With r2SCAN in the unnamed code, the maximum gap near the Fermi level and maximum atomic spin moment were calculated for 8 titanium vacancies. The table collects the results. All structures were first relaxed with PBE, and these relaxed structures were used here.

| crystal | crystal structure | defect | max. gap near the Fermi level (eV) | max. spin moment of an atom (μB) |
|---|---|---|---|---|
| Mg2TiO4 | spinel | Ti vacancy, cell of 27 atoms | 4.3 | 0.000 |
| TiO2 | C2/m | Ti vacancy (5-fold site), cell of 35 atoms | 1.9 | 0.406 |
| Ba2SrTi3O9 | P4mm | Ti vacancy (site 1 of 3), cell of 29 atoms | 1.8 | 0.504 |
| BaTiO3 | Cmm2 | Ti vacancy, +2.4% biaxial strain in the (110) plane, cell of 29 atoms | 2.2 | 0.532 |
| KLaTi2O6 | P4/mmm | Ti vacancy, cell of 39 atoms | 2.1 | 0.627 |
| ZrHfTi2O8 | I-4 | Ti vacancy (site 1 of 2), cell of 23 atoms | 2.3 | 0.711 |
| La4Ti5Te3O24 | P1 | Ti vacancy (site 1 of 5), cell of 35 atoms | 1.5 | 0.722 |
| ZrTi3O8 | C222 | Ti vacancy (site 2 of 2), cell of 35 atoms | 2.2 | 0.988 |

Sorting the entries by maximum gap near the Fermi level does not put them in any recognisable order of maximum atomic spin moment. The largest maximum atomic spin moment in the table belongs to the Ti vacancy in ZrTi3O8, at 0.988 μB, and the smallest to the Ti vacancy in Mg2TiO4, at 0.000 μB.